## Calculated band gaps for crystals that contain oxygen

The table lists 14 crystals that contain oxygen with their band gaps. We calculated these values with LDA (VWN), using FLEUR MaX-R8.1. The crystal structures were relaxed beforehand with PBEsol. The calculations do not produce the mean atomic mass. We obtain it from the formula of each crystal.

<table>
<tr><th>crystal</th><th>band gap (eV)</th><th>mean atomic mass (u)</th></tr>
<tr><td>AlInO3 (R-3)</td><td>2.572</td><td>38.0</td></tr>
<tr><td>CdO (wurtzite)</td><td>0.000</td><td>64.2</td></tr>
<tr><td>Li2NbBiO6 (R-3)</td><td>1.454</td><td>41.2</td></tr>
<tr><td>FeHO2 (C2/c)</td><td>0.161</td><td>22.2</td></tr>
<tr><td>Li2O (antifluorite)</td><td>4.855</td><td>10.0</td></tr>
<tr><td>BaYMn2O5 (P4/mmm)</td><td>0.000</td><td>46.2</td></tr>
<tr><td>Y2TeO2 (I4/mmm)</td><td>1.017</td><td>67.5</td></tr>
<tr><td>Al2O3 (C2/m)</td><td>4.566</td><td>20.4</td></tr>
<tr><td>SnO2 (P4_2/mnm)</td><td>0.857</td><td>50.2</td></tr>
<tr><td>LuYAl2O6 (P4/mmm)</td><td>2.860</td><td>41.4</td></tr>
<tr><td>NaCrO2 (R-3m)</td><td>0.874</td><td>26.7</td></tr>
<tr><td>CdO (rock salt)</td><td>0.000</td><td>64.2</td></tr>
<tr><td>Nb4P2O (P-6m2)</td><td>0.000</td><td>64.2</td></tr>
<tr><td>SiSn3O8 (C2/m)</td><td>1.327</td><td>42.7</td></tr>
</table>

Crystals with a larger band gap tend to have a lower mean atomic mass. The trend is not strict. Y2TeO2 and BaYMn2O5 form an exception. Y2TeO2 leads in band gap, with 1.017 eV against 0.000 eV. Its mean atomic mass is higher nonetheless, with 67.5 u against 46.2 u.